Maximum atomic spin moment and degree of spin polarisation near the Fermi level across crystals that contain tungsten

Ran 6 crystals that contain tungsten in VASP 6.6.1 with optB86b-vdW. The table lists the resulting maximum atomic spin moment and degree of spin polarisation near the Fermi level. Geometry came from an earlier relaxation with PBE+D3(BJ), not with the method used here.

<table>
<tr><th>crystal</th><th>structure</th><th>max. spin moment of an atom (μB)</th><th>degree of spin polarisation (%)</th></tr>
<tr><td>VWS4</td><td>P-6m2</td><td>0.65</td><td>33.13</td></tr>
<tr><td>VWSe4</td><td>P-6m2</td><td>0.81</td><td>28.36</td></tr>
<tr><td>NaTiWO4</td><td>P3m1</td><td>0.56</td><td>40.04</td></tr>
<tr><td>VWSe3S</td><td>P3m1</td><td>0.80</td><td>19.94</td></tr>
<tr><td>VWTe2Se2</td><td>P3m1</td><td>0.76</td><td>33.13</td></tr>
<tr><td>VWTe2S2</td><td>P-6m2</td><td>0.68</td><td>32.32</td></tr>
</table>

Where the maximum atomic spin moment is larger, the degree of spin polarisation near the Fermi level is mostly lower. Compare VWSe4 and VWSe3S. VWSe4 has the larger maximum atomic spin moment, 0.81 μB against 0.80 μB. But its degree of spin polarisation near the Fermi level is higher, 28.36 % against 19.94 %. Split the table. The 3 crystals that contain selenium have a mean degree of spin polarisation near the Fermi level of 27.14 %. The remaining ones have 35.16 %.